The table lists 7 sheets that contain bromine. For each crystal it gives the band gap, ionisation energy and electron affinity. All values were calculated with r2SCAN+rVV10 in VASP. The geometry of each crystal was first relaxed with rev-vdW-DF2.

```
crystal	form	band gap (eV)	ionisation energy (eV)	electron affinity (eV)
PbBrF	2 layers	3.20	7.41	4.2
PbBr2	parallel, Br over a deeper Br	3.01	7.21	4.2
Ni2BrCl3	single layer	1.95	6.93	5.0
CrBr3	2 layers	2.04	6.90	4.9
CrBrO	2 layers	1.20	5.97	4.8
Ge2BrN	2 layers	1.02	5.41	4.4
Sn2AsBr	2 layers	0.55	5.26	4.7
```

The ionisation energy ranges from 5.26 eV to 7.41 eV. The low end is Sn2AsBr. The high end is PbBrF. The ionisation energy mostly grows with the band gap. A few crystals may break this pattern. CrBr3 and Ni2BrCl3 go against this tendency. CrBr3 has the larger band gap, 2.04 eV against 1.95 eV. Yet its ionisation energy is lower, 6.90 eV against 6.93 eV.